**Crystals that contain oxygen: band gap, maximum zone-centre phonon frequency without LO shift and mean nearest-neighbour distance**

This record gives calculated band gap, maximum zone-centre phonon frequency without LO shift and mean nearest-neighbour distance for 14 crystals that contain oxygen. The calculations were run in VASP with PBE.

```
crystal           structure  band gap (eV)  max. phonon at Γ, no LO shift (cm⁻¹)  mean nearest-neighbour distance (Å)
CaHfSO2              P4/mmm           2.17                                 529.1                               2.3151
SrNbO3     cubic perovskite           0.00                                 578.9                               2.1989
Ba2MgTeO6             Fm-3m           1.82                                 682.5                               2.1692
SrTi2SnO6             I-42m           1.30                                 771.0                               2.1084
CuScO2                 P3m1           1.27                                 585.7                               2.0235
MgCo2O3                P3m1           0.00                                 533.7                               1.9729
TaSbO5                 C2/m           1.72                                 941.1                               1.9478
CaHfAl2O6               R32           3.86                                 761.6                               1.9475
HfSi2SnO8              Pmmm           1.73                                 899.3                               1.8994
Ta2O5                  C2/m           3.18                                 967.2                               1.8885
CaBe3O4               P-62c           3.89                                1014.0                               1.6899
SiCO4                  Cmmm           1.62                                 990.8                               1.6193
NaNO3                   R3m           2.59                                1349.0                               1.5197
CO2                P4_32_12           6.53                                1213.9                               1.3797
```

In most cases, the crystals with the larger mean nearest-neighbour distance showed the lower maximum zone-centre phonon frequency without LO shift. Ba2MgTeO6 and MgCo2O3 went against this trend. Ba2MgTeO6 had the larger mean nearest-neighbour distance of the two (2.1692 Å against 1.9729 Å), yet its maximum zone-centre phonon frequency without LO shift was higher: 682.5 cm⁻¹ against 533.7 cm⁻¹.

Whether each of these crystals could be synthesised was outside what the calculations showed. Some had been proposed only on paper.